# Calculated density, elastic constant C44, Poisson's ratio and volume per atom for crystals that contain germanium

In this example, SevenNet and SevenNet-l3i5 were used to calculate the density, elastic constant C44, Poisson's ratio and volume per atom for 14 crystals that contain germanium, and the results are collected in the table below.

| crystal | structure | density (g/cm³) | C44 (GPa) | Poisson's ratio | volume per atom (Å³) |
|---|---|---|---|---|---|
| GeSnTe2 | P4/mmm | 6.14 | 15 | 0.248 | 30.21 |
| Ge3Sn3N8 | R-3m | 6.78 | 96 | 0.261 | 12.00 |
| Si3Ge2Sn | P3m1 | 4.07 | 31 | 0.288 | 23.70 |
| Si3GeSn2C4 | R3m | 5.02 | 65 | 0.295 | 14.65 |
| HfGeO4 | I4_1/amd | 7.38 | 84 | 0.311 | 11.82 |
| TiGeO3 | cubic perovskite | 4.79 | 67 | 0.317 | 11.69 |
| LuNbGe2O8 | I-4m2 | 6.23 | 70 | 0.320 | 12.02 |
| Rh3Ge2Se2 | R-3m | 8.54 | 27 | 0.326 | 17.00 |
| SrGa2Ge2O8 | P-3 | 4.06 | 24 | 0.332 | 15.76 |
| SiGe2Sn | P-4m2 | 4.81 | 27 | 0.334 | 25.21 |
| SiGeSn2 | R3m | 4.99 | 19 | 0.352 | 28.12 |
| BaMgGe | half-Heusler | 3.92 | 7 | 0.362 | 33.08 |
| GePb | zinc blende | 6.93 | 3 | 0.450 | 33.51 |
| Ni4GeSn | P-6m2 | 9.15 | 9 | 0.455 | 12.89 |

Next, compare Poisson's ratio and elastic constant C44. In this table, a higher Poisson's ratio usually goes along with a lower elastic constant C44. Looking closely, LuNbGe2O8 and GeSnTe2 do not fit the pattern. The Poisson's ratio is 0.320 for LuNbGe2O8 and 0.248 for GeSnTe2, while the elastic constant C44 is 70 GPa for LuNbGe2O8 and 15 GPa for GeSnTe2, so the elastic constant C44 of LuNbGe2O8 is higher. A quick scan shows that the Poisson's ratio ranges from 0.248 for GeSnTe2 up to 0.455 for Ni4GeSn. One caution: a calculation like this cannot show that all of these crystals can be made, and some of them exist only on paper.